Table of maximum atomic spin moments for crystals of three elements

The following table covers 18 crystals of three elements. The maximum atomic spin moments given there were calculated in Quantum ESPRESSO 7.5 with PBEsol. For the structures themselves, I relied on an earlier relaxation with PBE. The mean atomic mass in the table is not a result of the calculations. It follows directly from the formula.

```
crystal           structure  max. spin moment of an atom (μB)  mean atomic mass (u)
BaCrSb2              I4/mmm                               3.2                108.21
HfVO4                 P-4m2                               0.9                 48.90
LaFeO3     cubic perovskite                               2.7                 48.55
Fe2CoNi              P4/mmm                               2.8                 57.33
Ti3NbO8                C222                               0.0                 30.37
RuBC                  P-6m2                               0.5                 41.30
NbVO4               P-42_1m                               1.4                 34.64
Al2CoCu              P4/mmm                               0.4                 44.11
CoNi2Pt                 R3m                               1.9                 92.85
CdCuO2                  R3m                               0.3                 51.99
Fe2Co3Pt3             P-4m2                               3.0                109.22
TiVO4                P2_1/c                               0.7                 27.13
Be3CuO4                Amm2                               0.6                 19.32
HfV3N4                 Cmmm                               0.7                 48.42
CoNiO2                 Pmmm                               2.4                 37.41
CsCoCl3            P6_3/mmc                               2.5                 59.64
Mn6CoPt5               Pmmm                               3.8                113.66
Li8VO6                  R-3                               0.8                 13.50
```

The maximum atomic spin moment and the mean atomic mass tend to rise together: crystals with a larger maximum atomic spin moment mostly show a higher mean atomic mass. For NbVO4 and CdCuO2 the tendency is reversed. The maximum atomic spin moment is 1.4 μB for NbVO4 and 0.3 μB for CdCuO2, while the mean atomic mass is 34.64 u and 51.99 u, so that the mean atomic mass of NbVO4 is lower despite its larger maximum atomic spin moment. The 3 crystals that contain platinum have a mean maximum atomic spin moment of 2.9 μB, the others one of 1.3 μB. The maximum atomic spin moment is largest for Mn6CoPt5 and smallest for Ti3NbO8, at 3.8 μB and 0.0 μB.